## Densities of states near the Fermi level for a set of crystals of space group C2/c

Below are densities of states near the Fermi level of 6 crystals of space group C2/c. They come from r2SCAN calculations run in VASP. The crystal structures were relaxed beforehand with PBEsol. The mean atomic mass is not a result of the calculations. It follows from the formula.

```
crystal  DOS within 0.2 eV of the Fermi level (states/eV per atom)  mean atomic mass (u)
RbFeS2                                                         0.4                    51
NiPd3                                                          0.8                    94
Cs3Bi2                                                         1.2                   163
NaNiSe2                                                        0.6                    60
CoIr2                                                          1.1                   148
Rb3Bi2                                                         0.9                   135
```

For the density of states near the Fermi level, RbFeS2 marks the low end of the table and Cs3Bi2 the high end. Ranking by the mean atomic mass reproduces the ranking by the density of states near the Fermi level exactly.